The work function and density of states near the Fermi level tabulated here were calculated for 12 films with (11-20) faces. The calculations used PBE and were run in GPAW 26.7.0.

\begin{tabular}{lrrrr}
\hline
crystal & crystal structure & film & work function (eV) & DOS within 0.2 eV of the Fermi level (states/eV per atom) \\
\hline
CoPtSeO(11-20) & R3m & 7.9 Å & 4.928 & 0.648 \\
Rh(11-20) & – & 8 Å, Rh at the surface & 4.549 & 1.640 \\
ZrTiGe2(11-20) & R-3m & 5.7 Å & 4.250 & 0.788 \\
InAuSn(11-20) & P3m1 & 3.7 Å & 4.237 & 0.644 \\
Bi(11-20) & R-3m & 13.8 Å & 4.030 & 0.284 \\
NbVN2(11-20) & P-6m2 & 8.6 Å & 4.022 & 0.657 \\
VNiF(11-20) & R3m & 6.6 Å & 3.913 & 0.963 \\
ZrTiC2(11-20) & R-3m & 8.0 Å & 3.704 & 0.396 \\
Nb3VC2N2(11-20) & P-6m2 & 3.6 Å & 3.383 & 0.924 \\
HfMoC(11-20) & P3m1 & 6.3 Å & 3.347 & 0.726 \\
HfAl(11-20) & WC type & 9.2 Å & 3.226 & 0.747 \\
LuYC(11-20) & – & 7 Å, Lu at the surface & 2.913 & 0.801 \\
\hline
\end{tabular}

In this table the work function and the density of states near the Fermi level vary without any obvious connection to one another.